Crystals that contain bromine: electronic permittivity, mean nearest-neighbour distance, static permittivity and density

For 14 crystals that contain bromine, we calculated the electronic permittivity, mean nearest-neighbour distance, static permittivity and density with PBEsol in Quantum ESPRESSO, and the results are gathered in the table below.

```
crystal	electronic relative permittivity	mean nearest-neighbour distance (Å)	static relative permittivity	density (g/cm³)
Cs4I3Br (Im-3m)	3.4	3.85	10.0	4.7
Li2BrCl (P4/mmm)	3.3	2.62	21.8	3.0
NaLiBr2 (P4/mmm)	3.2	2.85	38.0	3.4
Na4IBr3 (Pm-3m)	3.1	3.04	7.7	3.4
K4BrCl3 (Im-3m)	2.8	3.27	8.7	2.6
RbNa3Br4 (Pm-3m)	2.8	3.13	13.2	3.2
Na3BrCl2 (Immm)	2.7	2.81	6.5	2.6
Na4BrCl3 (Pm-3m)	2.7	2.85	6.5	2.5
KAgBr2 (P-3m1)	3.9	2.96	8.2	4.5
Cs2AgSbBr6 (Fm-3m)	6.1	2.99	14.8	4.8
Na3LiBr4 (P-43m)	2.5	2.65	4.2	2.6
KBr (rock salt)	2.6	3.27	5.2	2.8
Sr3AsBr3 (Pm-3m)	5.0	3.09	10.7	4.1
Cs2SeBr6 (Fm-3m)	4.5	2.84	8.2	4.5
```

The electronic permittivity ranges from 2.5 for Na3LiBr4 up to 6.1 for Cs2AgSbBr6. There is a general tendency for the electronic permittivity to be higher in crystals whose density is higher. Not every pair follows this. Although Cs4I3Br has a higher density than Sr3AsBr3 (4.7 g/cm³ against 4.1 g/cm³), its electronic permittivity is lower (3.4 against 5.0). Na4IBr3 and Li2BrCl form a further exception. The density of Na4IBr3 is higher (3.4 g/cm³ against 3.0 g/cm³ for Li2BrCl), while the electronic permittivity of Na4IBr3 is lower, with 3.1 against 3.3. Averaged over the 3 crystals that contain caesium, the electronic permittivity is 4.7, compared with 3.1 for the remaining crystals.